For 7 films with (100) faces, the surface energy and ionisation energy given here were calculated with PBE, using PySCF.

```
crystal        crystal structure   film  surface energy (J/m²)  ionisation energy (eV)
TaAs(100)                 I4_1md  6.9 Å                  2.191                    4.79
RbCuTe(100)               P4/nmm  7.1 Å                  0.104                    2.99
RuGeS(100)                Pmn2_1  7.4 Å                  1.314                    4.44
In3AsP2(100)               I-4m2  4.3 Å                  0.433                    5.33
Li2CN2(100)               I4/mmm  7.4 Å                  0.392                    5.04
AlIn2As3(100)              I-4m2  8.5 Å                  0.519                    4.89
ZnCd2S3(100)               I-4m2  6.1 Å                  0.413                    5.78
```

TaAs(100) shows the highest surface energy in the table (2.191 J/m²), while the lowest belongs to RbCuTe(100) (0.104 J/m²). For the crystals listed, the surface energy and the ionisation energy appear to be unrelated in any clear way.